For 6 crystals that contain beryllium, we calculated the effective electron mass, density and volume per atom with rev-vdW-DF2, using Quantum ESPRESSO. The results are collected in the table below. The mean atomic mass is not produced by the calculations but is fixed by the formula.

```
crystal        electron mass (mₑ)  density (g/cm³)  mean atomic mass (u)  volume per atom (Å³)
BeGeF4 (Pnma)                1.04            3.229                 26.27                 13.51
SrBeF4 (Pmmn)                0.57            3.433                 28.77                 13.92
BePbF4 (Pnma)                0.80            5.532                 48.70                 14.62
BeCl2 (Ibam)                 0.64            2.024                 26.64                 21.85
BeBr2 (Ibam)                 0.33            3.536                 56.27                 26.42
BeI2 (Ibam)                  0.92            4.269                 87.60                 34.08
```

Looking at the density, the largest value belongs to BePbF4 (5.532 g/cm³) and the smallest to BeCl2 (2.024 g/cm³). As a rule, though not a strict one, the mean atomic mass increases along with the density. BeGeF4 and BeCl2 run against this pattern. BeGeF4 has the higher density (3.229 g/cm³ vs. 2.024 g/cm³), and still its mean atomic mass, 26.27 u, is lower than the 26.64 u found for BeCl2. Comparing BeCl2 with BeGeF4, the first has heavier atoms but still the lower density. This follows from the room its atoms occupy, 21.85 Å³ per atom rather than 13.51 Å³. The density grows steadily along BeCl2 2.024 g/cm³, BeBr2 3.536 g/cm³, BeI2 4.269 g/cm³, as one element is replaced by the next one down its group.